Point defects in crystals that contain sulfur and their outward shift of the neighbours, gap between filled and empty levels, maximum shift of a host atom and maximum atomic spin moment

This table covers 7 point defects in crystals that contain sulfur. It gives their outward shift of the neighbours, gap between filled and empty levels, maximum shift of a host atom and maximum atomic spin moment, calculated with r2SCAN. The program was the unnamed code.

```
crystal  crystal structure                                                            defect  mean outward shift of neighbours (Å)  gap between filled and empty levels (eV)  max. shift of a host atom (Å)  max. spin moment of an atom (μB)
Au2SnS3                 Cc                  S-on-Au antisite (site 1 of 2), cell of 36 atoms                                  -0.6                                       0.5                            1.6                              0.13
Ga2Se2S               Imm2                                      Ga vacancy, cell of 44 atoms                                  -0.3                                       0.2                            1.4                              0.33
Cr2CdS4             spinel                                       S vacancy, cell of 27 atoms                                  -0.2                                       1.0                            0.9                              2.86
Li3PS4               I-42m                        Li vacancy (site 2 of 2), cell of 31 atoms                                  -0.1                                       0.0                            0.2                              0.06
W2MoS6                   –  Mo-on-S antisite (next to 2 Mo and 1 W), sheet, cell of 27 atoms                                   0.0                                       0.6                            0.1                              1.67
BeS            zinc blende                                      Be vacancy, cell of 53 atoms                                   0.1                                       0.0                            0.1                              0.20
GaInS3                 R3c                                      Ga vacancy, cell of 39 atoms                                   0.1                                       0.0                            0.2                              0.21
```

As a rule, the maximum shift of a host atom is smaller where the outward shift of the neighbours is larger. The rule is not strict. Not every pair fits. For the Ga vacancy in GaInS3 the outward shift of the neighbours is 0.1 Å and the maximum shift of a host atom is 0.2 Å. For the Mo-on-S antisite in W2MoS6 they are 0.0 Å and 0.1 Å. The maximum shift of a host atom of the Ga vacancy in GaInS3 is larger, although its outward shift of the neighbours is larger.